Elastic constant C44, elastic constant C12 and maximum zone-centre phonon frequency without LO shift in a set of crystals of space group I4_1md

For 11 crystals of space group I4_1md, the elastic constant C44, elastic constant C12 and maximum zone-centre phonon frequency without LO shift were calculated with SevenNet-l3i5 using SevenNet 0.13.0. The results are collected in the following table.

```json
[
  {"crystal": "SiCO4", "C44 (GPa)": 112.9, "C12 (GPa)": 74.65, "max. phonon at Γ, no LO shift (cm⁻¹)": 2542.77},
  {"crystal": "TiSiO4", "C44 (GPa)": 139.9, "C12 (GPa)": 40.57, "max. phonon at Γ, no LO shift (cm⁻¹)": 841.48},
  {"crystal": "HfGeO4", "C44 (GPa)": 106.8, "C12 (GPa)": 21.20, "max. phonon at Γ, no LO shift (cm⁻¹)": 808.09},
  {"crystal": "HfVO4", "C44 (GPa)": 79.0, "C12 (GPa)": 34.32, "max. phonon at Γ, no LO shift (cm⁻¹)": 796.59},
  {"crystal": "AlIrO4", "C44 (GPa)": 119.0, "C12 (GPa)": 75.61, "max. phonon at Γ, no LO shift (cm⁻¹)": 791.63},
  {"crystal": "CrFeB2", "C44 (GPa)": 141.8, "C12 (GPa)": 231.70, "max. phonon at Γ, no LO shift (cm⁻¹)": 756.54},
  {"crystal": "GaIrO4", "C44 (GPa)": 91.7, "C12 (GPa)": 70.33, "max. phonon at Γ, no LO shift (cm⁻¹)": 707.08},
  {"crystal": "InIrO4", "C44 (GPa)": 64.1, "C12 (GPa)": 53.63, "max. phonon at Γ, no LO shift (cm⁻¹)": 704.16},
  {"crystal": "HfNbO4", "C44 (GPa)": 56.5, "C12 (GPa)": 52.54, "max. phonon at Γ, no LO shift (cm⁻¹)": 691.88},
  {"crystal": "TiMoN", "C44 (GPa)": 73.5, "C12 (GPa)": 152.09, "max. phonon at Γ, no LO shift (cm⁻¹)": 572.25},
  {"crystal": "NbAs", "C44 (GPa)": 73.7, "C12 (GPa)": 168.75, "max. phonon at Γ, no LO shift (cm⁻¹)": 245.53}
]
```

As a rule, though not without exceptions, a higher elastic constant C44 is accompanied by a higher maximum zone-centre phonon frequency without LO shift. The trend does not hold for all pairs. The elastic constant C44 of CrFeB2 is higher than that of SiCO4 (141.8 GPa against 112.9 GPa), but its maximum zone-centre phonon frequency without LO shift is lower (756.54 cm⁻¹ against 2542.77 cm⁻¹). Another case of this kind concerns AlIrO4 and HfGeO4. The elastic constant C44 of AlIrO4, at 119.0 GPa, is higher than the 106.8 GPa found for HfGeO4. Nevertheless, its maximum zone-centre phonon frequency without LO shift is lower, with 791.63 cm⁻¹ compared with 808.09 cm⁻¹. Of all crystals listed, SiCO4 shows the highest maximum zone-centre phonon frequency without LO shift (2542.77 cm⁻¹). At the other end of the range stands NbAs, with 245.53 cm⁻¹.